Gap between filled and empty levels and defect formation energy for a set of point defects in crystals that contain scandium

For 8 point defects in crystals that contain scandium we tabulate the gap between filled and empty levels and defect formation energy. These are computed results, obtained with PBEsol using VASP.

| crystal | crystal structure | defect | gap between filled and empty levels (eV) | defect formation energy (eV) |
|---|---|---|---|---|
| ScAl3In2N6 | P3m1 | O interstitial, cell of 37 atoms | 0.93 | -1.1 |
| ScAlAsP | Pmn2_1 | As-on-Al antisite, cell of 32 atoms | 0.05 | 1.3 |
| Sc3AlIn2N6 | Cm | N vacancy (next to 2 Al, 1 In and 3 Sc), cell of 35 atoms | 0.00 | 3.0 |
| Sc5Al2N7 | C2/m | N vacancy (site 2 of 4), cell of 41 atoms | 0.00 | 3.3 |
| ScNbGe2O8 | I-4 | O vacancy (site 2 of 2), cell of 23 atoms | 1.93 | 3.6 |
| YScAl4N6 | Cm | N vacancy (site 2 of 4), cell of 35 atoms | 0.00 | 4.7 |
| Sc2O3 | R-3c | Sc interstitial, cell of 41 atoms | 0.00 | 11.2 |
| YScO3 | P2_1/m | Y vacancy, cell of 29 atoms | 0.26 | 12.2 |

- The defect formation energy ranges from -1.1 eV for the O interstitial in ScAl3In2N6 up to 12.2 eV for the Y vacancy in YScO3.
- In this table there is no clear relation between the gap between filled and empty levels and the defect formation energy.
- The mean defect formation energy is 9.0 eV among the 3 crystals that contain oxygen and 2.2 eV among those that do not.

All defects considered here are neutral. Their energies are given for atoms exchanged with the pure elements.